Films that contain aluminium: computed ionisation energy, band gap and electron affinity

Using GPAW at the PBE+D3 level, we obtain the ionisation energy, band gap and electron affinity of 13 films that contain aluminium, listed in the table. We take the crystal structures as relaxed with PBE and do not relax them again.

```
crystal	crystal structure	film	ionisation energy (eV)	band gap (eV)	electron affinity (eV)
Al6As5P(010)	Cm	6.0 Å	5.437	0.40	5.0
AlGaO3(0001)	R-3	17.9 Å	6.624	3.50	3.1
AlN(10-10)	P6_3/mmc	11.5 Å	4.639	1.74	2.9
Al2PN(11-20)	P3m1	3.5 Å	5.703	2.63	3.1
Al5GaN6(10-10)	P31m	14.1 Å	5.856	2.92	2.9
Al2O3(0001)	R-3c	13.1 Å	6.510	4.76	1.8
AlInSbP(11-20)	P3m1	6.4 Å	4.803	0.35	4.5
Al2SbAs(11-20)	R3m	4.2 Å	5.211	1.74	3.5
AlGa2As2N(010)	Imm2	7.7 Å	4.434	0.18	4.3
AlGaSbP(11-20)	R3m	4.1 Å	5.364	1.68	3.7
AlH3(11-20)	R-3c	9.0 Å	6.599	1.97	4.6
AlB3N4(11-20)	P3m1	6.8 Å	5.364	2.25	3.1
AlGaSbAs(11-20)	P3m1	6.3 Å	4.922	0.60	4.3
```

In most cases a larger band gap comes with a smaller electron affinity. A case that does not fit is the comparison of AlH3(11-20) (band gap 1.97 eV, electron affinity 4.6 eV) with AlGaSbP(11-20) (band gap 1.68 eV, electron affinity 3.7 eV), where the larger band gap is accompanied by a larger electron affinity. The electron affinity is largest for Al6As5P(010), at 5.0 eV, and smallest for Al2O3(0001), at 1.8 eV.